This table covers 14 films that contain scandium. Listed are ionisation energy and minimum direct gap, calculated at the LDA level with CP2K. All structures had been relaxed with PBE before these calculations.

```
crystal          crystal structure    film  ionisation energy (eV)  minimum direct gap (eV)
ScInO3(10-10)             P6_3/mmc   9.0 Å                     6.0                      1.6
Y2Sc2InN5(110)              I4/mmm   4.7 Å                     3.7                      0.3
Sc4Se2SO3(100)                  C2   4.4 Å                     5.6                      1.6
Cs2KScCl6(110)               Fm-3m  15.7 Å                     6.7                      3.6
Sc2AlN3(10-10)               P-3m1  10.8 Å                     4.3                      1.0
ScN(110)                 rock salt   9.6 Å                     3.8                      0.7
ScGaN2(11-20)                 P3m1   6.8 Å                     4.8                      2.0
YSc2AlN4(11-20)                R3m   8.0 Å                     3.9                      1.7
ScInCdO4(11-20)                R3m   7.0 Å                     6.0                      1.4
ScAl3N4(010)                    Cm   8.1 Å                     5.2                      2.5
Sc3GaN4(100)                I4/mmm  11.2 Å                     4.3                      0.8
ScAlO3(11-20)                  R3c  10.2 Å                     7.0                      3.8
YScAlN3(11-20)                P3m1   9.6 Å                     3.5                      1.3
ScGaO3(001)                   C2/m  11.7 Å                     7.0                      2.3
```

In most pairs of crystals, the one with the larger minimum direct gap also has the higher ionisation energy. An exception: ScGaN2(11-20) has a minimum direct gap of 2.0 eV against 1.4 eV for ScInCdO4(11-20), so the larger value, but an ionisation energy of 4.8 eV against 6.0 eV, which is lower. Averaged over the 8 crystals that contain nitrogen, minimum direct gap is 1.3 eV. Over the other crystals it is 2.4 eV.